## A table of films with (001) faces with band gap, electron affinity and ionisation energy

The band gap, electron affinity and ionisation energy below are computed values. We got them with HSE06 in VASP 6.6.1, for 12 films with (001) faces. The structures weren't relaxed with the same method. That was done beforehand with r2SCAN.

| crystal | crystal structure | film | band gap (eV) | electron affinity (eV) | ionisation energy (eV) |
|---|---|---|---|---|---|
| ThGeO4(001) | I4_1/a | 5.7 Å | 5.37 | 2.326 | 7.696 |
| MgH2(001) | rutile | 9.0 Å | 4.51 | 1.667 | 6.180 |
| ZrTiO4(001) | C2/m | 7.2 Å | 4.48 | 2.727 | 7.203 |
| NaIO4(001) | I4_1/a | 8.8 Å | 4.17 | 5.453 | 9.618 |
| Rb2CuBr2Cl2(001) | Cmce | 3.6 Å | 2.69 | 4.147 | 6.836 |
| Cu2S(001) | P4_32_12 | 5.2 Å | 2.24 | 3.051 | 5.294 |
| RuS2(001) | Pa-3 | 11.2 Å | 1.93 | 3.805 | 5.737 |
| NaSb(001) | P2_1/c | 16.4 Å | 1.31 | 2.512 | 3.820 |
| PbSe(001) | rock salt | 15.6 Å | 1.22 | 3.611 | 4.834 |
| GaInS3(001) | C2/m | 14.0 Å | 0.77 | 5.468 | 6.234 |
| PtSbAs(001) | P2_13 | 6.2 Å | 0.63 | 4.515 | 5.149 |
| GeSn(001) | Pmma | 12.3 Å, H-capped | 0.57 | 4.330 | 4.899 |

Put the ionisation energy next to the band gap. Mostly, when one goes up, so does the other. But look at GaInS3(001) and Cu2S(001). GaInS3(001) has the higher ionisation energy, 6.234 eV against 5.294 eV. Yet its band gap is smaller: 0.77 eV against 2.24 eV. Put PtSbAs(001) and NaSb(001) side by side as well. Ionisation energy: 5.149 eV for PtSbAs(001), 3.820 eV for NaSb(001). So PtSbAs(001) is the one with the higher ionisation energy. Band gap: 0.63 eV for PtSbAs(001), 1.31 eV for NaSb(001). Here the band gap of PtSbAs(001) is the smaller one. The band gap runs from 0.57 eV for GeSn(001) up to 5.37 eV for ThGeO4(001).